# Effective hole mass, maximum zone-centre phonon frequency without LO shift and effective electron mass of crystals that contain lead

This table records the effective hole mass, maximum zone-centre phonon frequency without LO shift and effective electron mass obtained for 13 crystals that contain lead. All values were calculated with PBEsol in the unnamed code.

```json
[
  {"crystal": "CaTi2PbO6", "structure": "P4mm", "hole mass (mₑ)": 0.785, "max. phonon at Γ, no LO shift (cm⁻¹)": 833.84, "electron mass (mₑ)": 0.71},
  {"crystal": "Ca2PbF6", "structure": "P-3m1", "hole mass (mₑ)": 4.410, "max. phonon at Γ, no LO shift (cm⁻¹)": 387.71, "electron mass (mₑ)": 0.73},
  {"crystal": "Pb6SeS5", "structure": "P-6m2", "hole mass (mₑ)": 0.259, "max. phonon at Γ, no LO shift (cm⁻¹)": 228.88, "electron mass (mₑ)": 0.27},
  {"crystal": "Mg2Pb2TeSe3", "structure": "R3m", "hole mass (mₑ)": 0.594, "max. phonon at Γ, no LO shift (cm⁻¹)": 284.92, "electron mass (mₑ)": 0.47},
  {"crystal": "TaPb2BiO6", "structure": "I4/m", "hole mass (mₑ)": 0.445, "max. phonon at Γ, no LO shift (cm⁻¹)": 764.21, "electron mass (mₑ)": 0.39},
  {"crystal": "PbTe", "structure": "rock salt", "hole mass (mₑ)": 0.099, "max. phonon at Γ, no LO shift (cm⁻¹)": 44.49, "electron mass (mₑ)": 0.12},
  {"crystal": "Cs2Pb2I3Br3", "structure": "Pmmm", "hole mass (mₑ)": 0.120, "max. phonon at Γ, no LO shift (cm⁻¹)": 116.85, "electron mass (mₑ)": 0.15},
  {"crystal": "Zn2Pb2TeSe2S", "structure": "P3m1", "hole mass (mₑ)": 0.503, "max. phonon at Γ, no LO shift (cm⁻¹)": 288.63, "electron mass (mₑ)": 0.37},
  {"crystal": "Pb6TeSe5", "structure": "P-6m2", "hole mass (mₑ)": 0.283, "max. phonon at Γ, no LO shift (cm⁻¹)": 148.07, "electron mass (mₑ)": 0.21},
  {"crystal": "Rb2PbO2", "structure": "P2_12_12_1", "hole mass (mₑ)": 2.890, "max. phonon at Γ, no LO shift (cm⁻¹)": 517.40, "electron mass (mₑ)": 1.10},
  {"crystal": "SiPb2O4", "structure": "I4/mmm", "hole mass (mₑ)": 0.802, "max. phonon at Γ, no LO shift (cm⁻¹)": 653.19, "electron mass (mₑ)": 0.32},
  {"crystal": "Cd2PbSe3", "structure": "P3m1", "hole mass (mₑ)": 0.833, "max. phonon at Γ, no LO shift (cm⁻¹)": 191.39, "electron mass (mₑ)": 0.20},
  {"crystal": "Ba2SnPbO6", "structure": "I4/m", "hole mass (mₑ)": 1.401, "max. phonon at Γ, no LO shift (cm⁻¹)": 663.43, "electron mass (mₑ)": 0.33}
]
```

Crystals with a larger effective hole mass mostly had a larger effective electron mass as well. Cd2PbSe3 was an exception when compared with TaPb2BiO6. Its effective hole mass was larger, 0.833 mₑ against 0.445 mₑ, and yet its effective electron mass was smaller, 0.20 mₑ against 0.39 mₑ. Ca2PbF6 had the largest effective hole mass in the table (4.410 mₑ), and PbTe had the smallest effective hole mass (0.099 mₑ).